For 11 crystals that contain fluorine, the shear modulus, density and elastic constant C12 were calculated with PBE+D3(BJ), using VASP 6.6.1, and are collected in the following table.

| crystal | structure | shear modulus (GPa) | density (g/cm³) | C12 (GPa) |
|---|---|---|---|---|
| MgF2 | R-3m | 33.05 | 3.024 | 41.5 |
| MgAgF3 | cubic perovskite | 40.12 | 5.138 | 51.2 |
| KMgF3 | cubic perovskite | 47.41 | 3.104 | 40.5 |
| NaMgF3 | cubic perovskite | 45.44 | 2.897 | 34.9 |
| MoAsF | R3m | 31.18 | 6.567 | 44.1 |
| CsF | CsCl type | 9.15 | 5.154 | 4.3 |
| LiMgF3 | cubic perovskite | 42.43 | 2.518 | 32.7 |
| BiF5 | I4/m | 15.02 | 5.388 | 8.3 |
| Cs2GaTlF6 | Fm-3m | 13.57 | 5.487 | 21.4 |
| Cs2NaGaF6 | Fm-3m | 19.44 | 4.683 | 30.4 |
| TaF5 | I4/m | 18.46 | 5.203 | 8.2 |

The shear modulus ranges from 9.15 GPa for CsF to 47.41 GPa for KMgF3. A tendency can be seen for the elastic constant C12 to be higher where the shear modulus is higher. An exception is seen with KMgF3 and MgAgF3: KMgF3 has the higher shear modulus (47.41 GPa against 40.12 GPa), yet its elastic constant C12 (40.5 GPa) is lower than that of MgAgF3 (51.2 GPa). Likewise, NaMgF3 does not follow the tendency when set beside MoAsF. At 45.44 GPa, its shear modulus is higher than the 31.18 GPa of MoAsF, while its elastic constant C12 (34.9 GPa) is lower than that of MoAsF (44.1 GPa). When one element is exchanged for heavier members of the same group, as in LiMgF3 42.43 GPa, NaMgF3 45.44 GPa, KMgF3 47.41 GPa, the shear modulus rises at each step. A mean shear modulus of 41.69 GPa is found for the 5 crystals that contain magnesium, compared with 17.80 GPa for the rest.